The table lists the band gap, net spin moment per atom and volume per atom of 7 crystals of space group C2/m, all calculated with rVV10 in the unnamed code.

| crystal | band gap (eV) | net moment per atom (μB) | volume per atom (Å³) |
|---|---|---|---|
| NiH2O2 | 1.14 | 0.000 | 7.91 |
| CoH2O2 | 0.37 | 0.000 | 8.18 |
| MnH2O2 | 0.68 | 0.000 | 9.00 |
| CrPS3 | 0.00 | 0.560 | 19.36 |
| NiPS4 | 0.00 | 0.149 | 19.49 |
| VSnS4 | 0.00 | 0.123 | 20.93 |
| MoCl3 | 1.35 | 0.000 | 22.73 |

The mean band gap is 0.00 eV for the 3 crystals that contain sulfur and 0.89 eV for the remaining ones. In most pairs of crystals, the one with the larger band gap has the smaller net spin moment per atom.